**A table of density of states near the Fermi level, surface energy and work function for films with (100) faces**

Take 8 films with (100) faces. Their density of states near the Fermi level, surface energy and work function were worked out with PBEsol in GPAW, and that is what the table shows.

| crystal | crystal structure | film | DOS within 0.2 eV of the Fermi level (states/eV per atom) | surface energy (J/m²) | work function (eV) |
|---|---|---|---|---|---|
| CoRuSi2(100) | P2_1 | 13.7 Å | 0.521 | 2.67 | 4.522 |
| TiNbO4(100) | Cmmm | 6.6 Å | 0.452 | 0.65 | 4.706 |
| Ti2Pd(100) | I4/mmm | 7.7 Å | 1.279 | 2.37 | 3.755 |
| BaRh2AsP(100) | I4mm | 5.9 Å | 0.686 | 1.18 | 3.947 |
| MoAs2(100) | I4/mmm | 5.0 Å | 0.596 | 1.14 | 4.284 |
| GaCoAgSb(100) | Pmn2_1 | 9.4 Å | 0.680 | 0.96 | 4.457 |
| YCu2Ge2(100) | I4/mmm | 6.0 Å | 0.561 | 1.60 | 4.209 |
| W2Mo3(100) | C2/m | 12.8 Å | 0.745 | 3.40 | 4.206 |

If you sort by density of states near the Fermi level, the work functions tend to drop as you go, so a higher density of states near the Fermi level mostly goes with a smaller work function. Compare GaCoAgSb(100) with YCu2Ge2(100). The density of states near the Fermi level is higher for GaCoAgSb(100) (0.680 states/eV per atom against 0.561 states/eV per atom), but the work function of GaCoAgSb(100) is larger (4.457 eV against 4.209 eV). If you run down the column, Ti2Pd(100) has the highest density of states near the Fermi level at 1.279 states/eV per atom, and TiNbO4(100) has the lowest at 0.452 states/eV per atom.